Crystals of space group Cmmm: calculated Young's modulus and lattice parameter c

In the table that follows, each of 8 crystals of space group Cmmm is listed with its Young's modulus and lattice parameter c, as calculated in GPAW with r2SCAN.

```
crystal,Young's modulus (GPa),c (Å)
NbAl6W,250,5.40
NbAl6Mo,246,5.39
TaW,206,4.52
WMo,365,4.47
AlW,234,4.28
NbAl,187,4.23
NbSi,218,3.77
TaSi,251,3.76
```

Of all the crystals in the table, WMo has the highest Young's modulus, 365 GPa, and NbAl the lowest, 187 GPa. In this set of crystals, knowing the Young's modulus tells us little about the lattice parameter c. Compare NbAl6W and TaSi. Their Young's modulus is almost equal (250 GPa and 251 GPa), while the lattice parameter c is 5.40 Å for the first and 3.76 Å for the second.